**Density, volume per atom and formation energy computed for crystals that contain tungsten**

Calculated density, volume per atom and formation energy of 12 crystals that contain tungsten (SevenNet-l3i5+D3(BJ), SevenNet 0.13.0). Mean atomic masses follow from the formulas, not from the calculations.

```
crystal      structure  mean atomic mass (u)  density (g/cm³)  volume per atom (Å³)  formation energy (eV/atom)
W4Se7S              Cm                110.02              9.4                 19.38                       -0.63
WTeSe            P-6m2                130.14              9.8                 22.07                       -0.32
WMo3Te2SeS5         Pm                 80.51              7.0                 19.21                       -0.73
W2Mo2SeS7         P3m1                 71.91              6.7                 17.71                       -0.93
WMoS4             Pmmn                 68.01              6.5                 17.44                       -0.99
WS2                R3m                 82.65              7.9                 17.32                       -0.97
WMoS4             C2/m                 68.01              6.5                 17.43                       -0.99
WMoSe4              Cc                 99.28              8.3                 19.82                       -0.64
WMo3Te2S6           Pm                 76.60              6.7                 19.00                       -0.77
W2Se3S           P-6m2                106.11              9.1                 19.28                       -0.67
W2Se3S           P-3m1                106.11              9.1                 19.27                       -0.67
WMoSe2S2            Pm                 83.64              7.6                 18.28                       -0.80
```

A higher formation energy tends to go with a larger volume per atom, with some exceptions. The trend does not hold for WS2 and WMoS4 (Pmmn). WS2 has the higher formation energy, -0.97 eV/atom against -0.99 eV/atom, but its volume per atom is smaller, 17.32 Å³ against 17.44 Å³. The calculations leave open whether every crystal here can be made. Some exist only on paper.